# Calculated density of states near the Fermi level and mean nearest-neighbour distance of crystals that contain copper

This table presents the density of states near the Fermi level and mean nearest-neighbour distance of 6 crystals that contain copper. The values were computed with PBEsol using the unnamed plane-wave code. Unlike the other columns, the mean atomic mass is determined by the formula alone and was not calculated.

```
crystal           DOS within 0.2 eV of the Fermi level (states/eV per atom)  mean atomic mass (u)  mean nearest-neighbour distance (Å)
CuPt3 (Cmmm)                                                           0.83                 162.2                                2.710
Nb2CuIr (Pmm2)                                                         0.82                 110.4                                2.720
ScHfCu2 (P4/mmm)                                                       1.11                  87.6                                2.763
CuSe (P4_2/mmc)                                                        0.33                  71.3                                2.389
AlCu5 (P-62m)                                                          0.29                  57.5                                2.545
CuSi2 (I4/mcm)                                                         0.41                  39.9                                2.435
```

The extremes of the mean nearest-neighbour distance in this set are ScHfCu2, at 2.763 Å, and CuSe, at 2.389 Å, the former being the largest and the latter the smallest. As a rule, those crystals whose mean nearest-neighbour distance is larger also have a density of states near the Fermi level that is higher. Not every crystal fits. Nb2CuIr has a larger mean nearest-neighbour distance than CuPt3 (2.720 Å against 2.710 Å), but a lower density of states near the Fermi level (0.82 states/eV per atom against 0.83 states/eV per atom).